### Point defects in crystals that contain silicon: computed change in volume per atom and distance to the site's neighbours

The calculations covered 9 point defects in crystals that contain silicon. They were done in CP2K 2026.2 with PBE+D3. The table records the change in volume per atom and distance to the site's neighbours for each.

```
crystal	crystal structure	defect	change in volume (%)	mean distance to neighbours (Å)
Li2Si	R-3m	Cd-doped, cell of 24 atoms	0.5	2.8789
CaSi	Cmcm	6.25% Sb	1.3	2.7525
Si3Ge4Sn2C	Imm2	12.5% Bi	3.9	2.6635
CaAlSi	P-6m2	Sn-doped, cell of 24 atoms	2.6	2.5697
SiGe4Sn	P3m1	Al-doped, cell of 24 atoms	0.3	2.4962
Si4Ge3Sn2C3	P3m1	Bi-doped, cell of 36 atoms	1.4	2.4543
Si3Ge3N8	R3	S-doped, cell of 28 atoms	5.1	2.2103
Si5SnC6	Cm	B-doped, cell of 24 atoms	1.7	1.9920
SiC	Cmc2_1	6.25% N, −1% biaxial strain in the (10-10) plane	0.1	1.9175
```

The largest change in volume per atom belonged to S-doped Si3Ge3N8. It came to 5.1 %. The smallest belonged to SiC with 6.25% N, at 0.1 %. No clear pattern connected distance to the site's neighbours with change in volume per atom among these crystals.